We calculate the work function and density of states near the Fermi level of 11 films with (110) faces with LDA, using Quantum ESPRESSO 7.5, and collect the results in the table below. A separate PBE relaxation fixed the crystal structures before this step.

```
crystal,crystal structure,film,work function (eV),DOS within 0.2 eV of the Fermi level (states/eV per atom)
TaB(110),–,"11 Å, Ta at the surface",4.6,0.54
TiTaRu2(110),–,"9 Å, Ru at the surface",4.9,0.74
Al2PtIr(110),P4/mmm,8.2 Å,5.3,0.51
NiSi(110),P2_13,9.6 Å,4.9,0.43
Nb(110),–,"9 Å, Nb at the surface",4.8,1.33
TiTaNiRu(110),–,"9 Å, Ni at the surface",4.3,1.08
MnO(110),rock salt,9.4 Å,3.8,0.66
TaAlRu2(110),P4/mmm,4.4 Å,4.9,0.94
In(110),I4/mmm,19.5 Å,4.2,0.54
AlNiCu(110),Imm2,10.5 Å,5.0,0.49
Pt(110),fcc,4.2 Å,5.7,2.72
```

In this table the work function does not follow the density of states near the Fermi level in any clear way. Of all entries, Pt(110) shows the largest work function (5.7 eV) and MnO(110) the smallest (3.8 eV).